Table of formation energy and density for crystals of space group Imma

The formation energy and density given below were computed for 13 crystals of space group Imma at the MACE-MPA-0 level, with MACE used for all runs.

\begin{tabular}{lrr}
\hline
crystal & formation energy (eV/atom) & density (g/cm³) \\
\hline
FeNiB2 & -0.2696 & 7.2 \\
HfFeNi & -0.3799 & 11.5 \\
TaNbSe5 & -0.4359 & 5.6 \\
BaCu2PbTe4 & -0.5584 & 6.6 \\
TaNbS5 & -0.6090 & 4.1 \\
TiSnSe4 & -0.6974 & 5.1 \\
ZrSnS4 & -0.9153 & 3.9 \\
ZrNbN2 & -1.3433 & 7.6 \\
GaInCdO4 & -1.6836 & 6.5 \\
AlBiO3 & -2.2071 & 8.4 \\
BaSnO3 & -2.3288 & 6.9 \\
TaNbO5 & -2.8765 & 5.9 \\
SrHfO3 & -3.5551 & 7.5 \\
\hline
\end{tabular}

No consistent tendency linking formation energy to density can be made out from these data. Of the crystals listed, 3 contain tantalum. Their mean density is 5.2 g/cm³, against 7.1 g/cm³ for the remainder.